# Calculated surface energy and work function for films that contain niobium

Here are calculated values for 10 films that contain niobium, covering surface energy and work function, obtained with PBEsol using Quantum ESPRESSO.

| crystal | crystal structure | film | surface energy (J/m²) | work function (eV) |
|---|---|---|---|---|
| HfTiNb2C4(010) | C2/m | 6.3 Å | 3.6 | 3.9 |
| TaNbC2(11-20) | R-3m | 6.3 Å | 3.5 | 4.2 |
| NbN(11-20) | WC type | 7.3 Å | 3.2 | 4.1 |
| NbW2Mo(010) | Cmm2 | 4.5 Å | 3.1 | 4.6 |
| NbCoPb(110) | half-Heusler | 6.3 Å | 2.1 | 4.3 |
| Ta2NbGe6(001) | C222 | 13.5 Å | 2.0 | 4.4 |
| NbPS(001) | Immm | 5.9 Å | 1.6 | 5.0 |
| Nb2CN(110) | P4/mmm | 8.8 Å | 1.6 | 3.5 |
| NbPSe(100) | Immm | 8.6 Å | 1.5 | 4.9 |
| KLaNb2O6(100) | I-42m | 5.6 Å | 1.2 | 3.0 |

In this table the work function and the surface energy show no clear relation to each other. The surface energy spans from 1.2 J/m² for KLaNb2O6(100) up to 3.6 J/m² for HfTiNb2C4(010).